Calculated effective electron mass, density and band gap are given for 12 crystals that contain oxygen. The calculations were done with PBEsol in VASP.

```json
[
  {"crystal": "MgTiO3", "structure": "R3c", "electron mass (mₑ)": 1.786, "density (g/cm³)": 3.929, "band gap (eV)": 3.423},
  {"crystal": "LuY3S3O3", "structure": "Pm", "electron mass (mₑ)": 0.839, "density (g/cm³)": 5.356, "band gap (eV)": 1.966},
  {"crystal": "Ba3HfTi2O9", "structure": "Cm", "electron mass (mₑ)": 0.651, "density (g/cm³)": 6.960, "band gap (eV)": 2.150},
  {"crystal": "Li6BiSbO8", "structure": "P2", "electron mass (mₑ)": 0.635, "density (g/cm³)": 5.269, "band gap (eV)": 1.979},
  {"crystal": "NaLi3Al4O8", "structure": "C2", "electron mass (mₑ)": 0.460, "density (g/cm³)": 2.622, "band gap (eV)": 4.280},
  {"crystal": "ZrSi2SnO8", "structure": "Immm", "electron mass (mₑ)": 0.357, "density (g/cm³)": 5.382, "band gap (eV)": 2.402},
  {"crystal": "Mg3AlGaO6", "structure": "R3m", "electron mass (mₑ)": 0.329, "density (g/cm³)": 3.690, "band gap (eV)": 3.002},
  {"crystal": "MgAlInO4", "structure": "R3m", "electron mass (mₑ)": 0.301, "density (g/cm³)": 4.873, "band gap (eV)": 2.567},
  {"crystal": "Sn2CO6", "structure": "C2", "electron mass (mₑ)": 0.301, "density (g/cm³)": 5.410, "band gap (eV)": 1.215},
  {"crystal": "Sc2Ga3In3O12", "structure": "R3", "electron mass (mₑ)": 0.278, "density (g/cm³)": 6.143, "band gap (eV)": 2.490},
  {"crystal": "Mg2CdO3", "structure": "Immm", "electron mass (mₑ)": 0.258, "density (g/cm³)": 5.393, "band gap (eV)": 1.685},
  {"crystal": "AlGaIn2O6", "structure": "Pm", "electron mass (mₑ)": 0.198, "density (g/cm³)": 6.125, "band gap (eV)": 1.274}
]
```

When the crystals are compared, a larger band gap is usually matched by a lower density. Against this tendency, the density of Sc2Ga3In3O12 (6.143 g/cm³) is higher than that of LuY3S3O3 (5.356 g/cm³), although Sc2Ga3In3O12 has a larger band gap (2.490 eV against 1.966 eV).

Measured band gaps are usually larger than those calculated with PBEsol.